## Crystals of space group Cm: refractive index and minimum direct gap

Each row of the table is one of 18 crystals of space group Cm, and the columns give its refractive index and minimum direct gap. The numbers were calculated in VASP with PBEsol.

| crystal | long-wavelength refractive index | minimum direct gap (eV) |
|---|---|---|
| AlGaInP3 | 3.15 | 1.591 |
| TaVCdO6 | 2.33 | 2.131 |
| ZrWMoO8 | 2.02 | 2.799 |
| Zn5SeS4 | 2.52 | 1.809 |
| GaInB2N4 | 2.52 | 1.907 |
| B4PN3 | 2.61 | 1.824 |
| CaMg2ZnCd2Se6 | 2.41 | 1.441 |
| Cs2IBrO6 | 1.83 | 3.082 |
| Ga4AsP3 | 3.36 | 1.327 |
| Sc2AlInN4 | 2.96 | 1.539 |
| Mg4TeS3 | 2.15 | 1.853 |
| Al4AsP3 | 2.94 | 1.577 |
| CuAg2C3S3N3 | 2.04 | 2.355 |
| CaMg3Se4 | 2.15 | 2.392 |
| BaZr2PbO6 | 2.34 | 3.751 |
| B2AsP | 3.09 | 1.277 |
| Cs2RbKS6 | 2.03 | 1.465 |
| Sc3InO6 | 2.15 | 3.636 |

As a rule, the minimum direct gap is smaller where the refractive index is higher. This is a tendency, not a strict law. GaInB2N4 and Cs2RbKS6 are an example where the tendency fails: the refractive index of GaInB2N4 is higher (2.52 against 2.03), and still its minimum direct gap, 1.907 eV, is larger than the 1.465 eV found for Cs2RbKS6. Likewise, the refractive index of BaZr2PbO6 (2.34) is higher than the refractive index of CuAg2C3S3N3 (2.04), whereas the minimum direct gap of BaZr2PbO6 (3.751 eV) is larger than that of CuAg2C3S3N3 (2.355 eV). If you separate the 3 crystals that contain arsenic from the others, their mean refractive index is 3.13, against 2.35 for the remainder. Of the crystals listed, Ga4AsP3 has the highest refractive index (3.36) and Cs2IBrO6 the lowest (1.83). Keep in mind that these calculations say nothing about whether each crystal can be made. Some have never been made and exist only on paper.